# Results for films with (0001) faces: ionisation energy and band gap

Below are 13 films with (0001) faces with their ionisation energy and band gap. All values come from PBE calculations run in VASP 6.6.1.

```
crystal,crystal structure,film,ionisation energy (eV),band gap (eV)
Sn(0001),P6_3/mmc,"7.7 Å, H-capped",4.7,0.15
Rh4Ir2S9(0001),–,"8 Å, Ir at the surface",5.3,0.15
Rh2O3(0001),R-3c,9.3 Å,5.0,0.45
CaMg2Bi2(0001),P-3m1,15.2 Å,3.8,0.48
Li3Bi(0001),–,"8 Å, Li at the surface",3.1,0.94
In2Se3(0001),R-3c,9.4 Å,6.2,1.12
MgTiO3(0001),R-3,4.7 Å,4.1,2.00
Gd2O3(0001),P-3m1,6.0 Å,5.9,2.88
MgSnO3(0001),–,"10 Å, Mg at the surface",6.1,2.89
TiZnO3(0001),R-3,9.4 Å,6.4,3.13
AlN(0001),P6_3/mmc,10.4 Å,5.3,3.28
AlGaO3(0001),R-3,13.4 Å,6.5,3.53
Al2O3(0001),R-3c,8.7 Å,6.5,4.67
```

Among the 7 crystals that contain oxygen, the ionisation energy averages 5.8 eV. The other crystals average 4.7 eV. The band gap mostly follows the ionisation energy. A crystal whose ionisation energy is higher usually also has a larger band gap. Rh4Ir2S9(0001) goes against this tendency. Its ionisation energy is higher than that of Li3Bi(0001) (5.3 eV against 3.1 eV), yet its band gap is smaller (0.15 eV against 0.94 eV).